Calculated Poisson's ratio, elastic constant C13 and formation energy for 11 crystals of space group P4/nmm (PBE, the unnamed code).

```
crystal   Poisson's ratio  C13 (GPa)  formation energy (eV/atom)
CaCdPF               0.33         35                       −1.74
LaZnSbO              0.34         36                       −1.74
NbPO5                0.24         41                       −2.47
TaPO5                0.27         65                       −2.55
WO3                  0.24         78                       −2.17
HfTiN2               0.24        104                       −1.66
ZrCoP2               0.27        105                       −0.98
ZrNiP2               0.28        110                       −0.98
InAlN2               0.27        120                       −0.25
ScInN2               0.24        123                       −0.75
NbCr2WN2             0.30        147                       −0.45
```

The formation energy broadly follows the elastic constant C13: a higher elastic constant C13 usually comes with a higher formation energy. Compare TaPO5 with CaCdPF: TaPO5 has the higher elastic constant C13 (65 GPa against 35 GPa) but the lower formation energy (−2.55 eV/atom against −1.74 eV/atom). Averaged over the 4 crystals that contain oxygen, the formation energy is −2.23 eV/atom. The remaining crystals average −0.97 eV/atom.